### Calculated formation energy, band gap and effective electron mass for crystals that contain potassium

For 13 crystals that contain potassium, I calculated the formation energy, band gap and effective electron mass with PBE in VASP 6.6.1, and the results are in the table below. Only the mean atomic mass is not a result of the calculations, since it follows from the formula.

```
crystal	mean atomic mass (u)	formation energy (eV/atom)	band gap (eV)	electron mass (mₑ)
K5LiS3 (P-62m)	33.18	-0.9801	1.6	0.4
KHf2BiO6 (C2/m)	70.11	-2.5894	3.1	1.4
KTlCl2 (P-3m1)	78.59	-1.4886	3.7	0.5
KLaHf2O6 (Fm-3m)	63.10	-3.2167	2.6	3.8
K3NbAg6P2S12 (I222)	54.34	-0.5559	1.2	0.5
KLaSn2O6 (I-42m)	51.14	-2.0890	1.4	0.3
K3Ta2NbO9 (P-3m1)	47.74	-2.6323	1.9	0.4
KNaBr2F8 (I422)	31.16	-1.6603	3.0	1.3
KBiO3 (R-3)	59.21	-1.1949	1.2	0.5
RbK3Pd6Te8 (C2)	103.45	-0.6326	0.4	0.5
K2La2ZrSn3O12 (I4mm)	49.77	-2.3993	2.5	0.4
KLaZr2O6 (P4/mmm)	45.64	-3.2145	3.0	0.6
K5CuS3 (P-62m)	39.47	-0.8349	0.6	0.3
```

Crystals with a larger band gap mostly have a lower formation energy, though not in every case. Compare KTlCl2 with K3Ta2NbO9. The band gap of KTlCl2 is larger (3.7 eV against 1.9 eV), and still its formation energy of -1.4886 eV/atom is higher than that of K3Ta2NbO9, which is -2.6323 eV/atom. The same goes for KHf2BiO6 compared with KLaHf2O6. Its band gap is larger, 3.1 eV versus 2.6 eV, but its formation energy, at -2.5894 eV/atom, is higher than the -3.2167 eV/atom of KLaHf2O6. A mean band gap of 1.1 eV holds for the 3 crystals that contain sulfur, compared with 2.3 eV for the others. Compared with measurements, band gaps from PBE are usually on the small side. Calculations of this kind don't show whether all of these crystals can actually be made, and some of them exist only on paper.